For this exercise we take 11 crystals of space group P6_3/mcm and tabulate their lattice parameter a and density, values that were calculated with SevenNet-l3i5 using SevenNet. Only the mean atomic mass does not stem from the calculations, since the formula already determines it.

| crystal | a (Å) | mean atomic mass (u) | density (g/cm³) |
|---|---|---|---|
| Zr5CuSn3 | 8.68 | 97 | 7.557 |
| Zr5SiSn3 | 8.70 | 93 | 7.216 |
| La5Sn3 | 9.58 | 131 | 6.287 |
| Zr5AuSn3 | 8.78 | 112 | 8.404 |
| La5Si3 | 9.06 | 97 | 5.450 |
| Nb5Si3 | 7.58 | 69 | 6.910 |
| Nb5P6 | 6.09 | 59 | 5.907 |
| Zr5Si3 | 8.03 | 68 | 5.774 |
| Hf5CuSn3 | 8.60 | 146 | 11.709 |
| La5Sb3 | 9.56 | 132 | 6.635 |
| Zr5AlSb3 | 8.71 | 94 | 7.301 |

The lattice parameter a is largest for La5Sn3, at 9.58 Å, and smallest for Nb5P6, at 6.09 Å. As a rule, though not without exceptions, a higher mean atomic mass goes together with a larger lattice parameter a in this table. A case that runs against it is Hf5CuSn3, whose mean atomic mass of 146 u exceeds the 97 u of La5Si3, while its lattice parameter a of 8.60 Å is smaller than the value for La5Si3, 9.06 Å. If we split the table, the 3 crystals that contain lanthanum come to a mean lattice parameter a of 9.40 Å, and the remaining ones to 8.15 Å.